We calculate the density and lattice parameter a of 6 crystals of space group P-6m2 that contain germanium with SCAN in GPAW and collect the values in the table below. We obtain the mean atomic mass from the formula, not from the calculations.

| crystal | density (g/cm³) | a (Å) | mean atomic mass (u) |
|---|---|---|---|
| NbRuGe | 9.7 | 4.247 | 88.9 |
| SiGe | 3.9 | 3.906 | 50.4 |
| RuMoGe | 10.4 | 4.210 | 89.9 |
| TaRuGe | 13.1 | 4.240 | 118.2 |
| Zn3Ge3B2C2 | 6.0 | 3.480 | 46.0 |
| VRuGe | 9.0 | 4.146 | 74.9 |

Crystals with a larger lattice parameter a mostly have a higher mean atomic mass as well. NbRuGe and RuMoGe go against this tendency: NbRuGe has the larger lattice parameter a (4.247 Å against 4.210 Å), yet its mean atomic mass is lower (88.9 u against 89.9 u).